## Crystals that contain carbon: Young's modulus and formation energy

What follows is a table of Young's modulus and formation energy for 12 crystals that contain carbon, computed with PBE in the unnamed plane-wave code.

| crystal | structure | Young's modulus (GPa) | formation energy (eV/atom) |
|---|---|---|---|
| Zr4CN3 | Pm-3m | 387.0 | −1.5606 |
| Zr3Hf2NbC3N3 | P31m | 347.8 | −1.1408 |
| ZrHfC2 | P4/mmm | 410.6 | −0.9536 |
| Ta2NbCN2 | Pm | 408.2 | −0.8730 |
| Ta4NbC5 | C2/m | 526.6 | −0.6552 |
| Ta2C | P-31m | 363.6 | −0.6122 |
| HfTa2Mo2C5 | C2/m | 471.3 | −0.4527 |
| SiC | P6_3mc | 431.1 | −0.2718 |
| Si5GeC6 | P3m1 | 414.3 | −0.1529 |
| TiAlC2 | P4/mmm | 281.1 | −0.1045 |
| In2CS | R3m | 73.8 | 0.2356 |
| GeSnC6 | P-42m | 398.1 | 1.1987 |

In this table the Young's modulus and the formation energy show no clear relation to each other. If you separate out the 3 crystals that contain zirconium, their mean formation energy is −1.2183 eV/atom, compared with −0.1876 eV/atom for the rest.